### Calculated Young's modulus, bulk modulus, elastic constant C13 and maximum zone-centre phonon frequency without LO shift of crystals of space group I4mm

Here we look at 6 crystals of space group I4mm. For each one, PBE calculations in GPAW 26.7.0 gave the Young's modulus, bulk modulus, elastic constant C13 and maximum zone-centre phonon frequency without LO shift shown in the table.

```json
[
  {"crystal": "WSiGe", "Young's modulus (GPa)": 369, "bulk modulus (GPa)": 195.7, "C13 (GPa)": 93.90, "max. phonon at Γ, no LO shift (cm⁻¹)": 359.87},
  {"crystal": "MoSiGe", "Young's modulus (GPa)": 352, "bulk modulus (GPa)": 181.3, "C13 (GPa)": 86.13, "max. phonon at Γ, no LO shift (cm⁻¹)": 351.88},
  {"crystal": "AlWBi", "Young's modulus (GPa)": 206, "bulk modulus (GPa)": 120.6, "C13 (GPa)": 74.73, "max. phonon at Γ, no LO shift (cm⁻¹)": 294.41},
  {"crystal": "LaAl3Ni", "Young's modulus (GPa)": 119, "bulk modulus (GPa)": 85.8, "C13 (GPa)": 65.65, "max. phonon at Γ, no LO shift (cm⁻¹)": 307.72},
  {"crystal": "NaYZnN2", "Young's modulus (GPa)": 112, "bulk modulus (GPa)": 82.5, "C13 (GPa)": 38.44, "max. phonon at Γ, no LO shift (cm⁻¹)": 767.43},
  {"crystal": "YInAg", "Young's modulus (GPa)": 69, "bulk modulus (GPa)": 61.7, "C13 (GPa)": 53.75, "max. phonon at Γ, no LO shift (cm⁻¹)": 136.78}
]
```

Where the elastic constant C13 is higher, the Young's modulus is usually higher too. NaYZnN2 and YInAg break the rule: YInAg has a higher elastic constant C13 (53.75 GPa against 38.44 GPa) and still a lower Young's modulus (69 GPa against 112 GPa). The highest elastic constant C13 in the table belongs to WSiGe (93.90 GPa), the lowest to NaYZnN2 (38.44 GPa).